This brief covers 14 antimony-doped crystals. For each, it gives change in volume per atom, maximum gap near the Fermi level and distance to the site's neighbours. The values come from PBE calculations run in CP2K.

| crystal | crystal structure | defect | change in volume (%) | max. gap near the Fermi level (eV) | mean distance to neighbours (Å) |
|---|---|---|---|---|---|
| SiGeO4 | Cmmm | Sb-doped, +1% biaxial strain in the (001) plane, cell of 24 atoms | 5.155 | 1.2 | 2.0551 |
| Ge3N4 | P6_3/m | Sb-doped, cell of 28 atoms | 3.434 | 1.1 | 2.0855 |
| HfGeSn2O8 | Cmm2 | Sb-doped, cell of 24 atoms | 1.713 | 0.5 | 2.1503 |
| BAs | zinc blende | Sb-doped, cell of 32 atoms | 1.918 | 1.2 | 2.2265 |
| Ba2MgWO6 | Fm-3m | Sb-doped, cell of 40 atoms | 3.849 | 1.3 | 2.2384 |
| CdF2 | fluorite | Sb-doped, cell of 24 atoms | 3.472 | 2.6 | 2.3527 |
| Si | diamond | Sb-doped, cell of 32 atoms | 1.524 | 0.6 | 2.5888 |
| Si5Ge | I-4m2 | Sb-doped, cell of 30 atoms | 1.715 | 0.6 | 2.6231 |
| Si3Ge5 | P3m1 | Sb-doped, cell of 32 atoms | 2.013 | 0.2 | 2.6369 |
| SiGe | Cm | Sb-doped, cell of 36 atoms | 1.181 | 0.5 | 2.6485 |
| Si2Ge3 | Cm | Sb-doped, cell of 30 atoms | 2.584 | 0.3 | 2.6523 |
| CdTe | Imm2 | Sb-doped, +1% biaxial strain in the (110) plane, cell of 32 atoms | 0.064 | 0.5 | 2.7881 |
| HgCdSe2 | P-4m2 | Sb-doped, +0.5% biaxial strain in the (001) plane, cell of 32 atoms | 1.256 | 0.4 | 2.8260 |
| PbTe | rock salt | Sb-doped, cell of 32 atoms | −0.911 | 0.5 | 3.2159 |

At the top of the change in volume per atom range is Sb-doped SiGeO4, with 5.155 %. At the bottom is Sb-doped PbTe, with −0.911 %. The distance to the site's neighbours and the change in volume per atom tend to move in opposite directions. Crystals with a larger distance to the site's neighbours mostly have a smaller change in volume per atom. Not every pair fits. For Sb-doped Si2Ge3, the distance to the site's neighbours is 2.6523 Å, larger than the 2.1503 Å of Sb-doped HfGeSn2O8. Its change in volume per atom of 2.584 % is larger than the 1.713 % of Sb-doped HfGeSn2O8. Mean change in volume per atom: 3.572 % for the 3 crystals that contain oxygen, 1.659 % for all others.